### Survey of surface energy, density of states near the Fermi level and work function across films that contain silicon

This table gives the surface energy, density of states near the Fermi level and work function of 17 films that contain silicon. The values are results of calculations with r2SCAN in the unnamed plane-wave code.

| crystal | crystal structure | film | surface energy (J/m²) | DOS within 0.2 eV of the Fermi level (states/eV per atom) | work function (eV) |
|---|---|---|---|---|---|
| Si6GeC(11-20) | R3m | 9.2 Å | 1.4 | 0.2 | 5.052 |
| MgSi(010) | P-1 | 17.3 Å | 0.8 | 0.2 | 3.056 |
| Pt2Si3(0001) | P6_3/mmc | 18.1 Å | 1.3 | 0.3 | 4.281 |
| MoSiC2(11-20) | P3m1 | 6.2 Å | 2.0 | 0.3 | 4.596 |
| BaPt4Si4(100) | I4/m | 8.4 Å | 1.3 | 0.3 | 4.160 |
| TaWSi4(010) | Cmmm | 11.9 Å | 2.3 | 0.4 | 4.364 |
| W2SiC(11-20) | P-6m2 | 7.4 Å | 2.7 | 0.4 | 4.471 |
| CoNiSi2(001) | P2_1 | 8.9 Å | 1.4 | 0.5 | 4.747 |
| ScNbSi2(010) | Pmc2_1 | 15.6 Å | 2.0 | 0.5 | 3.758 |
| ThGaSi(100) | I-4m2 | 8.3 Å | 1.2 | 0.6 | 3.871 |
| TiNbSiGe(010) | Cm | 7.2 Å | 1.7 | 0.6 | 4.202 |
| TiSi2(100) | Cmcm | 5.3 Å | 2.2 | 0.7 | 4.342 |
| LaNiSi(100) | I4_1md | 10.5 Å | 1.4 | 0.7 | 3.342 |
| Ti2MoSi6(001) | C222 | 6.5 Å | 2.1 | 0.8 | 3.632 |
| Cu2SiTe3(100) | Imm2 | 6.3 Å | 0.3 | 0.8 | 5.234 |
| TiSiGe(010) | Fdd2 | 6.5 Å | 1.9 | 0.9 | 3.934 |
| TiNiSi(001) | Pnma | 7.0 Å | 2.8 | 0.9 | 3.929 |

The work function reaches its maximum for Cu2SiTe3(100) and its minimum for MgSi(010). The two values are 5.234 eV and 3.056 eV. No clear connection between the density of states near the Fermi level and the work function can be seen here. Of the crystals listed, 3 contain carbon. Their mean work function is 4.706 eV. The mean for the remainder is 4.061 eV.